Shown below are 7 point defects in crystals that contain carbon with their defect formation energy, maximum shift of a host atom and density of states near the Fermi level. All values were calculated with PBEsol using Quantum ESPRESSO 7.5.

| crystal | crystal structure | defect | defect formation energy (eV) | max. shift of a host atom (Å) | DOS within 0.4 eV of the Fermi level (states/eV per atom) |
|---|---|---|---|---|---|
| Ti2C | Fd-3m | C vacancy, cell of 23 atoms | 3.134 | 0.046 | 0.72 |
| Hf2Ta3C5 | C2/m | Hf vacancy, cell of 29 atoms | 6.396 | 0.092 | 0.24 |
| Ta2Mo2CN3 | P3m1 | Mo vacancy (site 1 of 2), cell of 31 atoms | 2.475 | 0.177 | 0.40 |
| Zr2Hf2CN2 | R3m | Hf vacancy (6-fold site), cell of 27 atoms | 5.771 | 0.108 | 0.46 |
| Zr3CN2 | P-3m1 | N-on-C antisite, cell of 36 atoms | -2.048 | 0.021 | 0.28 |
| Hf2InC | P6_3/mmc | C interstitial, cell of 33 atoms | 2.556 | 0.188 | 0.36 |
| VC | rock salt | V vacancy, cell of 31 atoms | 5.068 | 0.049 | 0.49 |

Knowing the maximum shift of a host atom of a crystal in this table says little about its density of states near the Fermi level. Taking the 3 crystals that contain hafnium as a group, their mean maximum shift of a host atom is 0.129 Å. The remaining crystals average 0.073 Å. The defects are neutral, and their energies are for atoms exchanged with the pure elements.